Calculations with PET-OMat-S in UPET gave the longitudinal speed of sound and bulk modulus of the 10 elemental crystals listed here.

```
crystal        longitudinal speed of sound (km/s)  bulk modulus (GPa)
Fe (bcc)                                    5.326                 123
Te (P3_221)                                 2.567                  24
Au (fcc)                                    2.722                 131
Ge (Cmcm)                                   4.462                  47
Cr (bcc)                                    6.957                 204
Re (fcc)                                    5.163                 334
Mg (P6_3/mmc)                               5.393                  29
Rb (hcp)                                    1.823                   3
Sn (I4/mmm)                                 2.891                  49
C (P4_32_12)                               17.535                 401
```

A higher bulk modulus generally went together with a higher longitudinal speed of sound. Against this tendency, the longitudinal speed of sound of Au (2.722 km/s) was lower than that of Mg (5.393 km/s), even though its bulk modulus was higher (131 GPa against 29 GPa). The calculated longitudinal speed of sound was highest for C (17.535 km/s) and lowest for Rb (1.823 km/s).